For this exercise I calculated the effective electron mass and effective hole mass of 11 crystals of three elements with LDA (VWN), running FLEUR, and collected the results in the table below. All calculations start from structures relaxed with another method, PBE. The mean atomic mass in the table is not a result of the calculations. It follows from the formula alone.

| crystal | structure | electron mass (mₑ) | hole mass (mₑ) | mean atomic mass (u) |
|---|---|---|---|---|
| TiSiO4 | I4_1md | 1.84 | 1.60 | 23 |
| MgZn3O4 | Amm2 | 0.21 | 0.60 | 36 |
| Sc2SO2 | I4/mmm | 4.98 | 0.62 | 31 |
| CsPbBr3 | cubic perovskite | 0.21 | 0.17 | 116 |
| Zn5PbS6 | P3m1 | 0.92 | 0.52 | 61 |
| Zn5SnS6 | P3m1 | 0.88 | 0.53 | 53 |
| BiHS | P4/nmm | 0.15 | 0.47 | 81 |
| GaAlN2 | P3m1 | 0.23 | 0.66 | 31 |
| AlGa2As3 | Imm2 | 0.03 | 0.08 | 65 |
| YAlN2 | P4/mmm | 0.08 | 0.19 | 36 |
| VGaO4 | Cmmm | 0.67 | 1.98 | 31 |

The effective electron mass ranges from 0.03 mₑ for AlGa2As3 up to 4.98 mₑ for Sc2SO2. Crystals with a larger effective electron mass mostly have a larger effective hole mass as well. Compare Sc2SO2 with VGaO4: with effective electron mass values of 4.98 mₑ and 0.67 mₑ, the effective electron mass of Sc2SO2 is larger. Its effective hole mass, however, is smaller, at 0.62 mₑ against 1.98 mₑ. A mean effective electron mass of 1.93 mₑ holds for the 4 crystals that contain oxygen, and one of 0.36 mₑ for all others.